### Table of volume per atom and band gap for crystals of space group P4/mmm that contain oxygen

We calculated the volume per atom and band gap of 9 crystals of space group P4/mmm that contain oxygen. The method was r2SCAN+rVV10, and the program was the unnamed code. The results are in the table.

| crystal | volume per atom (Å³) | band gap (eV) |
|---|---|---|
| SrHf3O6 | 13.51 | 0.00 |
| Sr3Fe2CuO6 | 13.40 | 0.00 |
| SrLuFe2O5 | 11.87 | 0.00 |
| SrTi3O6 | 11.43 | 0.00 |
| Ba2ZrMnO6 | 13.18 | 0.25 |
| TaInPb2O6 | 13.70 | 1.88 |
| KLaSn2O6 | 13.27 | 2.38 |
| ZrTiPb2O6 | 13.15 | 2.66 |
| ScPb2SbO6 | 13.25 | 2.74 |

We looked for a link between band gap and volume per atom. The table showed none that was clear. Among the crystals that contain lead, 3 in all, the band gap averaged 2.43 eV. The remaining crystals averaged 0.44 eV.